**Table of crystals of space group P312 with their band gap, mean nearest-neighbour distance, density and lattice parameter c**

For 7 crystals of space group P312, the table gives band gap, mean nearest-neighbour distance, density and lattice parameter c. Everything in it was computed with PBE+D3(BJ) in VASP.

| crystal | band gap (eV) | mean nearest-neighbour distance (Å) | density (g/cm³) | c (Å) |
|---|---|---|---|---|
| GePbBr6 | 0.9 | 2.58 | 4.54 | 6.3968 |
| GePbCl6 | 2.1 | 2.40 | 3.37 | 6.0111 |
| ZrHfTaSe6 | 0.0 | 2.62 | 7.44 | 6.0700 |
| GePbI6 | 0.0 | 2.89 | 5.65 | 6.8148 |
| ZrHfCl6 | 0.0 | 2.51 | 4.20 | 6.0381 |
| BiSbI6 | 1.8 | 3.04 | 5.47 | 6.9089 |
| TaVSnS6 | 0.0 | 2.43 | 5.06 | 5.5331 |

At the top end for density is ZrHfTaSe6 with 7.44 g/cm³. At the bottom is GePbCl6 with 3.37 g/cm³. Crystals with a larger mean nearest-neighbour distance mostly have a higher density as well, though not in every case.

A case that breaks the pattern is BiSbI6. Its mean nearest-neighbour distance is larger than that of ZrHfTaSe6 (3.04 Å vs. 2.62 Å), and still its density is lower, 5.47 g/cm³ against 7.44 g/cm³ for ZrHfTaSe6. Down one group of the periodic table, GePbCl6 3.37 g/cm³, GePbBr6 4.54 g/cm³, GePbI6 5.65 g/cm³, the density climbs at each step.